Here 9 crystals that contain hafnium are compared by their Young's modulus, minimum direct gap and elastic constant C44, each value calculated with rev-vdW-DF2 as implemented in VASP.

```
crystal                Young's modulus (GPa)  minimum direct gap (eV)  C44 (GPa)
HfPtSi (half-Heusler)                  175.4                     2.10         81
HfSe2 (CdI2 type)                       60.6                     1.39         12
Hf2Se3S (P3m1)                          61.7                     1.20         12
HfSeS (P3m1)                            62.7                     1.54         12
HfS2 (CdI2 type)                        66.7                     1.80         11
HfPtS4 (P3m1)                           63.2                     1.37          9
HfSnS4 (P3m1)                           55.1                     1.66          8
ZrHfS4 (P3m1)                           56.3                     1.53          7
HfSeS (R3m)                             50.6                     0.95          6
```

As a rule, though not without exceptions, a higher elastic constant C44 goes together with a higher Young's modulus in this table. Against the tendency, HfSe2 combines a higher elastic constant C44 than HfPtS4 (12 GPa against 9 GPa) with a Young's modulus that is lower (60.6 GPa against 63.2 GPa). Reading down the column, HfPtSi has the highest elastic constant C44, 81 GPa, and HfSeS (R3m) the lowest, 6 GPa.